# Results for crystals that contain cadmium: formation energy and mean nearest-neighbour distance

The following table holds calculated values of the formation energy and mean nearest-neighbour distance for 11 crystals that contain cadmium. The calculations were done with PBEsol in VASP. The mean atomic mass is not a result of the calculations but follows directly from the formula.

```
crystal	structure	formation energy (eV/atom)	mean nearest-neighbour distance (Å)	mean atomic mass (u)
LiCdB2	P-6m2	0.23	2.01	35.24
CdHgSb	half-Heusler	0.14	2.96	144.92
CdAg2Sn	Heusler	0.04	2.95	111.72
CrCdS2	R3m	-0.38	2.39	57.13
Cd3Te2Se	P6_3mc	-0.42	2.72	111.90
Cd3HgSe4	Pc	-0.46	2.64	106.71
LaGaCd	P-6m2	-0.49	2.92	107.01
Cd2SnS3	I4/mmm	-0.49	2.69	73.28
Zn3CdTe2S2	Amm2	-0.51	2.46	78.48
Na6CdI8	Fm-3m	-1.28	3.10	84.37
ZnCdWO4	Pmc2_1	-1.43	2.02	60.80
```

The mean nearest-neighbour distance is largest for Na6CdI8 (3.10 Å) and smallest for LiCdB2 (2.01 Å). A tendency can be seen for the mean nearest-neighbour distance to be larger where the mean atomic mass is higher. Against this tendency, Cd3Te2Se has a higher mean atomic mass than Na6CdI8 (111.90 u against 84.37 u) and still a smaller mean nearest-neighbour distance (2.72 Å against 3.10 Å).